Distance to the site's neighbours, substitution energy and change in volume per atom across point defects in crystals that contain germanium

Here we have 8 point defects in crystals that contain germanium. For each one, the distance to the site's neighbours, substitution energy and change in volume per atom were calculated with PBE+D3(BJ) in GPAW.

```
crystal,crystal structure,defect,mean distance to neighbours (Å),substitution energy (eV),change in volume (%)
Ge2CO2,I-4m2,"N-doped, −0.5% biaxial strain in the (001) plane, cell of 25 atoms",1.89,4.1,-0.32
GeSnSe3S,P3m1,"Bi-doped, −1.6% biaxial strain in the (0001) plane, cell of 24 atoms",2.73,1.2,0.68
GeSnS4,P3m1,"Sb-doped, cell of 24 atoms",2.58,0.9,-0.12
Ge5Se3S7,P3m1,"Te-doped, cell of 60 atoms",2.78,0.4,0.58
GeSnSe4,P-3m1,"In-doped, cell of 24 atoms",2.72,0.3,-2.33
Ge2Se3S,P3m1,"Sb-doped, cell of 24 atoms",2.54,0.2,1.83
GeSeS,P3m1,"Sb-doped, cell of 27 atoms",2.62,0.2,5.91
GeSn3Se8,P-3m1,"V-doped, cell of 36 atoms",2.51,-0.5,-2.64
```

The substitution energy and the distance to the site's neighbours do not track each other here. Knowing one tells you little about the other. N-doped Ge2CO2 has the highest substitution energy here, 4.1 eV. V-doped GeSn3Se8 has the lowest, −0.5 eV.

We treat the defects as neutral. Each energy assumes the atoms come from or go to the pure elements.